For 7 single layers that contain phosphorus, the table reports the ionisation energy, band gap and electron affinity. All entries come from r2SCAN calculations that we run in VASP. The crystal structures come from a prior relaxation with PBE.

<table>
<tr><th>crystal</th><th>ionisation energy (eV)</th><th>band gap (eV)</th><th>electron affinity (eV)</th></tr>
<tr><td>SiP</td><td>6.09</td><td>2.2</td><td>3.88</td></tr>
<tr><td>Si2AsP</td><td>5.90</td><td>2.1</td><td>3.82</td></tr>
<tr><td>GeP</td><td>5.91</td><td>1.9</td><td>4.00</td></tr>
<tr><td>Ge2AsP</td><td>5.66</td><td>1.8</td><td>3.85</td></tr>
<tr><td>NiPS3</td><td>5.76</td><td>0.8</td><td>4.93</td></tr>
<tr><td>P2Te2S</td><td>4.62</td><td>0.8</td><td>3.81</td></tr>
<tr><td>NiPSe2S</td><td>5.36</td><td>0.6</td><td>4.74</td></tr>
</table>

A higher ionisation energy mostly goes with a larger band gap in this set. The trend does not hold for GeP and Si2AsP. Although the ionisation energy of GeP is higher (5.91 eV against 5.90 eV), its band gap is smaller (1.9 eV against 2.1 eV).